We calculated the elastic constant C12, band gap and shear modulus of 8 crystals that contain fluorine at the PBE+D3 level with SIESTA. The values are listed in the table below. The mean atomic mass requires no calculation, being determined by the composition of each crystal. With PBE+D3, calculated band gaps typically fall below measured ones.

| crystal | structure | mean atomic mass (u) | C12 (GPa) | band gap (eV) | shear modulus (GPa) |
|---|---|---|---|---|---|
| Cs2GeF6 | Fm-3m | 50.27 | 12.1 | 5.911 | 5.24 |
| CsAgF2 | P4/mmm | 69.69 | 32.6 | 1.619 | 11.57 |
| CsRbF2 | P4/mmm | 64.09 | 19.2 | 5.178 | 11.67 |
| CsKF2 | P4/mmm | 52.50 | 25.7 | 5.054 | 12.61 |
| CsNaF2 | P4/mmm | 48.47 | 27.4 | 3.988 | 15.02 |
| RbCaF3 | cubic perovskite | 36.51 | 23.7 | 6.434 | 30.04 |
| MgZnPF | P-6m2 | 34.91 | 78.6 | 0.324 | 32.57 |
| RbMgF3 | cubic perovskite | 33.35 | 40.9 | 6.855 | 43.47 |

- Crystals with a higher shear modulus generally also have a higher elastic constant C12, although the trend is not without exceptions.
- The trend does not hold for RbCaF3 and CsAgF2. The shear modulus is higher for RbCaF3 (30.04 GPa) than for CsAgF2 (11.57 GPa), but the elastic constant C12 of RbCaF3, 23.7 GPa, is lower than the 32.6 GPa of CsAgF2.
- MgZnPF shows the highest elastic constant C12 of all entries, 78.6 GPa. At the other end of the range lies Cs2GeF6, with 12.1 GPa.
- Taking the 5 entries that contain caesium separately, we obtain a mean elastic constant C12 of 23.4 GPa, against 47.7 GPa for the rest of the table.